Crystals of space group Imm2 compared by Young's modulus and band gap

Calculations with LDA in GPAW provided the Young's modulus and band gap of 11 crystals of space group Imm2, which are summarized in the table below.

| crystal | Young's modulus (GPa) | band gap (eV) |
|---|---|---|
| In3Sb2P | 66.3 | 0.00 |
| AlCuPt | 182.2 | 0.00 |
| Nb2AsP | 282.8 | 0.00 |
| TaNbP2 | 309.2 | 0.00 |
| AlNiCu | 152.7 | 0.00 |
| TaNbAs2 | 257.4 | 0.00 |
| Si2Ge3Sn | 121.1 | 0.18 |
| In3AsP2 | 84.3 | 0.26 |
| BaSrLi2P2 | 86.2 | 0.96 |
| Al3AsP2 | 115.2 | 1.32 |
| MgZn2Se3 | 64.4 | 1.64 |

When the crystals are compared pairwise, the one with the larger band gap mostly has the lower Young's modulus. An exception is found in Si2Ge3Sn and In3Sb2P. The band gap is 0.18 eV for Si2Ge3Sn and 0.00 eV for In3Sb2P, so Si2Ge3Sn has the larger band gap, while its Young's modulus, 121.1 GPa, is higher than that of In3Sb2P, 66.3 GPa. Among these crystals, TaNbP2 has the highest Young's modulus (309.2 GPa), while MgZn2Se3 has the lowest (64.4 GPa). Measured band gaps are usually larger than those calculated with LDA.